**Calculated work function and surface energy of films with (110) faces**

Here are the work function and surface energy I calculated for 7 films with (110) faces, using PBE as implemented in GPAW.

| crystal | crystal structure | film | work function (eV) | surface energy (J/m²) |
|---|---|---|---|---|
| CsRb(110) | CsCl type | 8.1 Å | 2.11 | 0.072 |
| NiH(110) | rock salt | 21.1 Å | 4.47 | 1.571 |
| HfTi3(110) | Pmmm | 4.9 Å | 4.03 | 1.645 |
| VAl(110) | P4/mmm | 3.8 Å | 4.28 | 1.764 |
| WSiGe(110) | Cmcm | 12.1 Å | 4.54 | 1.802 |
| NiCu(110) | P4/mmm | 14.2 Å | 4.83 | 1.870 |
| TaNi2(110) | I4/mmm | 6.7 Å | 4.64 | 2.109 |

No crystal in the table has a surface energy above that of TaNi2(110), which is 2.109 J/m², or below that of CsRb(110), which is 0.072 J/m². The work function and the surface energy broadly go together here, so that a larger work function usually comes with a higher surface energy. Not every pair fits, though. NiH(110) has a work function of 4.47 eV and HfTi3(110) one of 4.03 eV, so NiH(110) is the one with the larger work function, and still its surface energy of 1.571 J/m² is lower than the 1.645 J/m² of HfTi3(110).